Calculations with optB86b-vdW in VASP were made for 6 crystals that contain tellurium, and the effective hole mass and band gap obtained from them are listed below. Before these calculations, the structures had been relaxed with a different method, r2SCAN. No calculation was needed for the mean atomic mass, which was obtained from the formula of each crystal.

```
crystal     structure  hole mass (mₑ)  band gap (eV)  mean atomic mass (u)
Mg5Te4S         I-4m2            0.47            2.2                    66
PbTe         P6_3/mmc            0.22            1.1                   167
Zn5TeS4         I-4m2            0.46            1.0                    58
Zn5Te2Se3         R3m            0.19            0.5                    82
SnTe         P6_3/mmc            0.10            0.4                   123
GeSn2Te2Se       P3m1            0.26            0.4                   107
```

In most cases, a crystal with a higher mean atomic mass than another had a smaller effective hole mass. One exception was Mg5Te4S: its mean atomic mass was higher than that of Zn5TeS4 (66 u against 58 u), yet its effective hole mass, 0.47 mₑ, was larger than the 0.46 mₑ of Zn5TeS4.